# Results for crystals that contain selenium: mean nearest-neighbour distance and bulk modulus

Using PBEsol in the unnamed plane-wave code, we computed the mean nearest-neighbour distance and bulk modulus of 9 crystals that contain selenium. The table summarizes these results.

| crystal | structure | mean nearest-neighbour distance (Å) | bulk modulus (GPa) |
|---|---|---|---|
| Zn2SeS | P-4m2 | 2.3590 | 71 |
| Mg2TeSe | P-6m2 | 2.8226 | 56 |
| In2Cu2SeS3 | C2 | 2.3450 | 72 |
| Al3CuP2Se2 | P-4m2 | 2.3711 | 80 |
| Be2Cd2Te3Se | C2 | 2.4223 | 53 |
| GaInCu2Se4 | I-42m | 2.4211 | 67 |
| In2TeSe | P4/mmm | 2.9967 | 52 |
| Hg6SeS5 | P-4m2 | 2.5551 | 59 |
| Pb2TeSe | Pmmm | 3.0902 | 49 |

We observe an inverse trend between the mean nearest-neighbour distance and the bulk modulus. Exceptions may occur. Mg2TeSe and Be2Cd2Te3Se form an exception. Mg2TeSe leads in mean nearest-neighbour distance, with 2.8226 Å against 2.4223 Å. Its bulk modulus is higher nonetheless, with 56 GPa against 53 GPa. A similar mean nearest-neighbour distance does not imply a similar bulk modulus here. Be2Cd2Te3Se and GaInCu2Se4 have mean nearest-neighbour distances of 2.4223 Å and 2.4211 Å but bulk moduli of 53 GPa and 67 GPa.